Table of density, Drude plasma energy and product of resistivity and mean free path for crystals that contain boron

The table lists density, Drude plasma energy and product of resistivity and mean free path for 18 crystals that contain boron, calculated at the r2SCAN level with the unnamed plane-wave code. The mean atomic mass needs no calculation of the crystal and is derived from the formula alone. Some of these crystals exist only on paper. Calculations of this kind leave open whether they can be made.

```
crystal            mean atomic mass (u)  density (g/cm³)  Drude plasma energy (eV)  resistivity × mean free path (×10⁻¹⁶ Ω m²)
Sc3InB (Pm-3m)                       52             4.22                     2.796                                       18.58
PdW2B2 (Immm)                        99            14.56                     3.586                                       17.98
Sc2BC2 (I4/mmm)                      25             3.50                     3.859                                       15.66
YAg2B2C (I4/mmm)                     56             6.82                     4.920                                       15.13
AlBPN (Pmm2)                         21             3.08                     5.705                                       14.74
TaB (Cmcm)                           96            14.18                     5.167                                       14.32
LaPt2B2C (I4/mmm)                    94            11.53                     4.893                                       12.85
LuRh3B (Pm-3m)                       99            11.56                     3.707                                       12.49
ScRh3B (Pm-3m)                       73             8.84                     3.705                                       12.31
YB2 (P6/mmm)                         37             5.04                     5.211                                       12.24
NbVB (P3m1)                          52             6.55                     4.489                                        9.55
AlB2 (P6/mmm)                        16             3.18                     9.157                                        9.21
V2B (CdI2 type)                      38             5.51                     4.481                                        9.04
MoB2 (R-3m)                          39             7.14                     6.283                                        8.89
NbVBC (P3m1)                         42             6.60                     6.034                                        7.92
WB (Cmcm)                            97            15.62                     7.478                                        7.16
HfTiB2 (P4/mmm)                      62             7.98                     7.118                                        6.64
NbB2 (P6/mmm)                        38             6.87                     8.636                                        6.04
```

The product of resistivity and mean free path tends to run against the Drude plasma energy: a higher Drude plasma energy usually comes with a smaller product of resistivity and mean free path. The tendency does not hold for AlBPN and V2B. With a higher Drude plasma energy (5.705 eV against 4.481 eV), AlBPN still has a larger product of resistivity and mean free path (14.74 ×10⁻¹⁶ Ω m² against 9.04 ×10⁻¹⁶ Ω m²). The comparison of YAg2B2C with ScRh3B gives one more exception. Although YAg2B2C has the higher Drude plasma energy of the two, 4.920 eV against 3.705 eV, its product of resistivity and mean free path of 15.13 ×10⁻¹⁶ Ω m² is larger than the 12.31 ×10⁻¹⁶ Ω m² found for ScRh3B. The product of resistivity and mean free path ranges from 6.04 ×10⁻¹⁶ Ω m² for NbB2 to 18.58 ×10⁻¹⁶ Ω m² for Sc3InB. For the 3 crystals that contain niobium, the mean product of resistivity and mean free path comes to 7.84 ×10⁻¹⁶ Ω m², while the other crystals give 12.48 ×10⁻¹⁶ Ω m².